For 12 crystals of space group P3m1 that contain tellurium, the elastic constant C13, elastic constant C12 and band gap below were computed with PBEsol using SIESTA 5.4.2.

\begin{tabular}{lrrr}
\hline
crystal & C13 (GPa) & C12 (GPa) & band gap (eV) \\
\hline
Hg4TeS3 & 43.4 & 51.76 & 0.000 \\
Zn4TeS3 & 42.4 & 52.52 & 0.289 \\
Mn2TeSe & 42.1 & 46.61 & 0.000 \\
Hg2TeS & 38.6 & 46.62 & 0.000 \\
Cd8Te4Se3S & 38.0 & 43.88 & 0.231 \\
HgCdTe2 & 32.3 & 40.62 & 0.203 \\
Mg2TeS & 31.7 & 36.34 & 1.492 \\
MgCdHgTe3 & 31.0 & 36.03 & 0.545 \\
MgCdTe2 & 28.8 & 34.68 & 1.396 \\
InCuTe2 & 27.4 & 39.80 & 0.000 \\
CdPbTe2 & 25.2 & 24.16 & 0.742 \\
LiYTeSe & 15.5 & 27.05 & 0.859 \\
\hline
\end{tabular}

- Mg2TeS and MgCdHgTe3 have nearly the same elastic constant C12 (36.34 GPa, 36.03 GPa) but clearly different band gaps (1.492 eV, 0.545 eV).
- In most pairs of crystals, the one with the higher elastic constant C12 has the smaller band gap.
- Zn4TeS3 goes against this: its elastic constant C12 is higher than that of InCuTe2 (52.52 GPa against 39.80 GPa), yet its band gap is larger (0.289 eV against 0.000 eV).
- Mg2TeS and CdPbTe2 form one more exception, as Mg2TeS has the higher elastic constant C12 of the two (36.34 GPa and 24.16 GPa) but a larger band gap (1.492 eV and 0.742 eV).
- Mean band gap: 1.144 eV for the 3 crystals that contain magnesium, 0.258 eV for the rest.